## Point defects in crystals that contain gallium, maximum shift of a host atom, gap between filled and empty levels and outward shift of the neighbours

The data set covers 6 point defects in crystals that contain gallium. For each of them the table gives the maximum shift of a host atom, gap between filled and empty levels and outward shift of the neighbours, calculated with PBE+D3(BJ) in GPAW 26.7.0.

```
crystal    crystal structure                                             defect  max. shift of a host atom (Å)  gap between filled and empty levels (eV)  mean outward shift of neighbours (Å)
Ga3InSe3S               P3m1         Ga vacancy (site 1 of 3), cell of 31 atoms                            1.1                                      0.00                                 -0.59
Ga4TeSeS2               P3m1                Ga-on-Te antisite, cell of 32 atoms                            0.3                                      0.00                                 -0.23
GaSe                     R3m  Se-on-Ga antisite (site 2 of 2), cell of 28 atoms                            0.3                                      0.00                                  0.21
Ga3InSe4                P3m1  In-on-Ga antisite (site 1 of 3), cell of 32 atoms                            0.2                                      0.58                                  0.12
Ga4Te3S                 P3m1   S-on-Te antisite (site 2 of 3), cell of 32 atoms                            0.1                                      0.32                                 -0.10
Ga2SeS                 P-6m2                 Se-on-S antisite, cell of 32 atoms                            0.0                                      1.01                                  0.03
```

Most crystals with a larger gap between filled and empty levels come out with a smaller maximum shift of a host atom. This does not hold for the In-on-Ga antisite in Ga3InSe4 and the S-on-Te antisite in Ga4Te3S: the In-on-Ga antisite in Ga3InSe4 has the larger gap between filled and empty levels of the two, 0.58 eV against 0.32 eV, and still the larger maximum shift of a host atom, 0.2 Å against 0.1 Å.